Listed below are 11 crystals that contain manganese with their transverse speed of sound, Young's modulus and maximum zone-centre phonon frequency without LO shift, all calculated in UPET 0.3.1 with PET-OMat-S.

| crystal | transverse speed of sound (km/s) | Young's modulus (GPa) | max. phonon at Γ, no LO shift (cm⁻¹) |
|---|---|---|---|
| Mn2FeCuSb2 (R3m) | 2.3 | 104.50 | 231 |
| MnCuPd2 (Pmmm) | 2.2 | 130.66 | 214 |
| MnFe2Ni2Pd3 (Amm2) | 2.6 | 162.77 | 245 |
| MnFe3Co2Pt2 (Pmmm) | 2.5 | 179.70 | 252 |
| MnFe2Ni (P4mm) | 3.2 | 204.20 | 267 |
| MnNi2Pt (Cmmm) | 2.6 | 218.40 | 263 |
| Mn2AlP (P2_1) | 4.0 | 222.38 | 427 |
| MnCoNi6 (P4/mmm) | 3.2 | 234.09 | 279 |
| MnNi2Pt3Ru2 (Cmmm) | 2.6 | 238.82 | 224 |
| MnCoP2 (Pmn2_1) | 4.1 | 264.81 | 426 |
| Mn3PtIrMo3 (Pm) | 2.9 | 273.51 | 261 |

As a rule, the transverse speed of sound is higher where the Young's modulus is higher, with some exceptions. One exception is MnNi2Pt3Ru2. It has a higher Young's modulus than MnFe2Ni, 238.82 GPa against 204.20 GPa, but a lower transverse speed of sound, 2.6 km/s against 3.2 km/s. The Young's modulus ranges from 104.50 GPa for Mn2FeCuSb2 to 273.51 GPa for Mn3PtIrMo3.